### Maximum zone-centre phonon frequency without LO shift, minimum optical phonon frequency and volume per atom of crystals of two elements

Below are 9 crystals of two elements with their maximum zone-centre phonon frequency without LO shift, minimum optical phonon frequency and volume per atom. We computed them with PBE+D2, using Quantum ESPRESSO.

```
crystal     structure  max. phonon at Γ, no LO shift (cm⁻¹)  min. optical phonon at Γ (cm⁻¹)  volume per atom (Å³)
AlN          wurtzite                                   722                            226.4                 10.56
Mg4N            Pm-3m                                   453                            228.8                 16.12
ScAl3      Cu3Au type                                   315                            214.1                 17.22
GaP          wurtzite                                   378                             70.3                 19.85
Si5Ge3          P-43m                                   479                             93.0                 20.63
Li2Te    antifluorite                                   364                            339.4                 22.25
MgCl2            R-3m                                   341                            150.6                 22.78
Rb2S     antifluorite                                   170                             87.8                 37.85
Rb2Te    antifluorite                                   106                             80.8                 50.18
```

In most cases, the crystal with the larger volume per atom has the lower maximum zone-centre phonon frequency without LO shift. Compare Si5Ge3 and ScAl3. Si5Ge3 has a larger volume per atom (20.63 Å³, against 17.22 Å³ for ScAl3), but a higher maximum zone-centre phonon frequency without LO shift (479 cm⁻¹, against 315 cm⁻¹). In volume per atom, AlN sits at the bottom with 10.56 Å³. Rb2Te sits at the top with 50.18 Å³.